This table gathers 14 crystals of space group P1 and gives the effective electron mass, mean nearest-neighbour distance, formation energy and minimum direct gap of each, as PBEsol predicts them in VASP.

| crystal | electron mass (mₑ) | mean nearest-neighbour distance (Å) | formation energy (eV/atom) | minimum direct gap (eV) |
|---|---|---|---|---|
| Na2H6SeSO10 | 0.91 | 1.356 | -1.304 | 3.9 |
| SiGeSnO6 | 0.47 | 1.706 | -1.983 | 3.0 |
| ScAl3B2N6 | 0.67 | 1.708 | -1.328 | 2.6 |
| Si11GeN16 | 0.62 | 1.735 | -1.172 | 4.4 |
| Si2Bi3PO14 | 0.62 | 1.760 | -1.528 | 0.7 |
| Zr3Si6Ge3N16 | 0.54 | 1.774 | -0.964 | 2.8 |
| Zn4Si3GeN8 | 0.30 | 1.823 | -0.780 | 3.1 |
| Mg3ZnSi4N8 | 0.36 | 1.824 | -1.225 | 4.2 |
| Mg3ZnSi2Ge2N8 | 0.29 | 1.851 | -0.922 | 3.3 |
| ScAlGa2O6 | 0.35 | 1.857 | -2.612 | 3.2 |
| Mg4Hf2SiGeN8 | 0.32 | 1.924 | -1.146 | 2.9 |
| Si3GeP4SeO | 0.31 | 2.081 | -0.444 | 1.1 |
| AlGaIn2Se6 | 0.14 | 2.418 | -0.574 | 0.8 |
| AlGaIn2Te6 | 0.15 | 2.639 | -0.279 | 0.6 |

Crystals with a larger mean nearest-neighbour distance mostly have a smaller effective electron mass. Compare ScAlGa2O6 with Zn4Si3GeN8. The mean nearest-neighbour distance is larger for ScAlGa2O6, 1.857 Å against 1.823 Å, and still the effective electron mass of ScAlGa2O6 is larger: 0.35 mₑ against 0.30 mₑ.

These calculations do not show whether all of these crystals can actually be made, and some of them exist only on paper.